**Band gaps of crystals that contain hydrogen**

Calculated values of the band gaps follow for 8 crystals that contain hydrogen. The method is LDA, and the program is SIESTA 5.4.2. The crystal structures had been relaxed with PBE+D3(BJ) beforehand. The mean atomic mass requires no calculation beyond the formula.

| crystal | band gap (eV) | mean atomic mass (u) |
|---|---|---|
| HfSb2H2O6 (P-3m1) | 2.6 | 47.27 |
| AuBiH4 (Cmmm) | 0.0 | 68.33 |
| AsP3H16F4 (Cm) | 5.6 | 10.83 |
| As3PH16F4 (Cm) | 5.5 | 14.49 |
| AsH4F (P6_3mc) | 5.4 | 16.33 |
| AsPH8F2 (Cm) | 5.5 | 12.66 |
| TaSbH8 (Pmmm) | 0.0 | 31.08 |
| PH4F (P6_3mc) | 5.7 | 9.00 |

Mean band gap: 5.5 eV for the 5 crystals that contain fluorine, 0.9 eV for the rest. A higher mean atomic mass generally goes with a smaller band gap. Compare HfSb2H2O6 with TaSbH8: the mean atomic mass is 47.27 u and 31.08 u, so HfSb2H2O6 has the higher mean atomic mass. The band gap of HfSb2H2O6 (2.6 eV) is nevertheless larger than that of TaSbH8 (0.0 eV).

Calculated with LDA, band gaps usually come out smaller than measured. Whether every crystal listed here can be made is not determined by these calculations, and some are known only as calculated structures.